This table holds the mean nearest-neighbour distance, electron affinity and minimum direct gap for 10 films with (11-20) faces. None of it is measured: the numbers were computed with PBEsol, using VASP 6.6.1.

| crystal | crystal structure | film | mean nearest-neighbour distance (Å) | electron affinity (eV) | minimum direct gap (eV) |
|---|---|---|---|---|---|
| LaLuO3(11-20) | P3m1 | 7.5 Å | 2.1772 | 1.371 | 3.1 |
| YCuO2(11-20) | R-3m | 5.3 Å | 1.8908 | 1.860 | 1.9 |
| Mg4TeSeS2(11-20) | P3m1 | 4.2 Å | 2.4335 | 3.156 | 3.1 |
| Pb5TeSe2S2(11-20) | R-3m | 4.3 Å | 2.7764 | 3.289 | 1.5 |
| ZnS(11-20) | R3m | 5.7 Å | 2.2633 | 3.455 | 2.7 |
| SnPbSe2(11-20) | R-3m | 4.3 Å | 2.7578 | 3.457 | 1.4 |
| InAlSb2(11-20) | R3m | 4.5 Å | 2.6744 | 3.777 | 1.4 |
| GaAlSb2(11-20) | R3m | 4.3 Å | 2.6130 | 3.834 | 1.3 |
| AlSb(11-20) | – | 11 Å, Sb at the surface | 2.6507 | 3.943 | 1.3 |
| ZnGeN2(11-20) | R3m | 4.8 Å | 1.8243 | 5.039 | 0.8 |

Plotting the minimum direct gap against the mean nearest-neighbour distance for this set gives no clear pattern. No crystal in the table has a mean nearest-neighbour distance above that of Pb5TeSe2S2(11-20) (2.7764 Å) or below that of ZnGeN2(11-20) (1.8243 Å).